Crystals of space group P3_221 compared by lattice parameter a and density

Here we compare lattice parameter a and density for 11 crystals of space group P3_221. The values come from calculations with PET-OMat-S, run in UPET 0.3.1. Mean atomic mass needs no calculation. The formula alone gives it.

```
crystal  mean atomic mass (u)   a (Å)  density (g/cm³)
HgTe                    164.1  4.7320            8.061
HgSe                    139.8  4.5127            7.913
Te                      127.6  4.5699            6.024
CdTe                    120.0  4.6282            6.167
HfO2                     70.2  6.1779            4.687
SiSe2                    62.0  6.1412            3.883
SnO2                     50.2  5.4090            4.633
GeO2                     34.9  5.0904            4.024
SiS2                     30.7  5.8153            2.294
AlPO4                    20.3  5.0513            2.464
SiO2                     20.0  5.0092            2.502
```

At the top of the range is HgTe, with the highest density: 8.061 g/cm³. At the bottom is SiS2, with 2.294 g/cm³. Crystals with a higher mean atomic mass mostly have a higher density as well. The trend is not strict.

Not every crystal fits. SiS2 has a higher mean atomic mass than SiO2 (30.7 u against 20.0 u), but a lower density (2.294 g/cm³ against 2.502 g/cm³). More room per atom explains the result. SiS2 has a volume per atom of 22.25 Å³, while SiO2 has 13.29 Å³. So SiS2 is less dense, although its atoms are heavier. Density is mass over volume per atom. Group the crystals by whether they contain tellurium. There are 3 that do, with a mean density of 6.751 g/cm³. The others have a mean of 4.050 g/cm³. Consider the series SiO2 2.502 g/cm³, GeO2 4.024 g/cm³, SnO2 4.633 g/cm³. One element moves down a group, and the density increases each time.